### Calculated mean nearest-neighbour distance, density of states near the Fermi level, formation energy and density of crystals that contain molybdenum

We report here the mean nearest-neighbour distance, density of states near the Fermi level, formation energy and density of 9 crystals that contain molybdenum, as calculated at the vdW-DF-cx level in SIESTA 5.4.2.

```
crystal             mean nearest-neighbour distance (Å)  DOS within 0.2 eV of the Fermi level (states/eV per atom)  formation energy (eV/atom)  density (g/cm³)
CoMo2 (Fmmm)                                      2.540                                                      0.590                       0.038           10.186
NiPtMo6 (P4/mmm)                                  2.713                                                      0.823                       0.003           11.728
TaW2Mo (P4/mmm)                                   2.757                                                      0.381                      -0.086           16.584
NbMo2Te4Se2 (P3m1)                                2.699                                                      0.520                      -0.452            7.115
WMoN2F2 (P-6m2)                                   2.143                                                      1.224                      -0.556            8.050
PtMoS4 (P2/m)                                     2.414                                                      0.561                      -0.560            6.391
MoP2 (C2/m)                                       2.397                                                      0.235                      -0.579            5.983
MoP2 (Cmc2_1)                                     2.284                                                      0.167                      -0.599            5.958
HfMo3N4 (C2/m)                                    2.177                                                      0.372                      -1.094           10.450
```

The mean nearest-neighbour distance and the formation energy broadly increase together across the table. The comparison of TaW2Mo with CoMo2 runs counter to this trend. Although TaW2Mo has the larger mean nearest-neighbour distance of the two (2.757 Å against 2.540 Å), its formation energy is lower (-0.086 eV/atom against 0.038 eV/atom).